For 10 crystals of space group I-42d that contain antimony, the elastic constant C33 and lattice parameter c were calculated with PET-OMAD-S using UPET. The results are given below.

```json
[
  {"crystal": "CuSbN2", "C33 (GPa)": 181, "c (Å)": 9.455},
  {"crystal": "Ga2SbP", "C33 (GPa)": 95, "c (Å)": 11.408},
  {"crystal": "ZnSiSb2", "C33 (GPa)": 78, "c (Å)": 11.906},
  {"crystal": "BeSnSb2", "C33 (GPa)": 70, "c (Å)": 12.101},
  {"crystal": "ZnGeSb2", "C33 (GPa)": 71, "c (Å)": 12.131},
  {"crystal": "GaAlSb2", "C33 (GPa)": 74, "c (Å)": 12.263},
  {"crystal": "GaInSb2", "C33 (GPa)": 63, "c (Å)": 12.561},
  {"crystal": "ZnSnSb2", "C33 (GPa)": 64, "c (Å)": 12.607},
  {"crystal": "InAlSb2", "C33 (GPa)": 68, "c (Å)": 12.626},
  {"crystal": "CdSnSb2", "C33 (GPa)": 62, "c (Å)": 12.920}
]
```

CuSbN2 shows the highest elastic constant C33, 181 GPa, while CdSnSb2 shows the lowest elastic constant C33, 62 GPa. The lattice parameter c is mostly smaller where the elastic constant C33 is higher, though not in every case. GaAlSb2 and BeSnSb2 run against this tendency: GaAlSb2 has the higher elastic constant C33 (74 GPa against 70 GPa), yet its lattice parameter c is larger (12.263 Å against 12.101 Å). Likewise, InAlSb2 has a higher elastic constant C33 than GaInSb2 (68 GPa and 63 GPa, respectively), while the lattice parameter c of InAlSb2 (12.626 Å) is larger than that of GaInSb2 (12.561 Å). Moving down the group in the series ZnSiSb2 78 GPa, ZnGeSb2 71 GPa, ZnSnSb2 64 GPa, the elastic constant C33 drops at each step.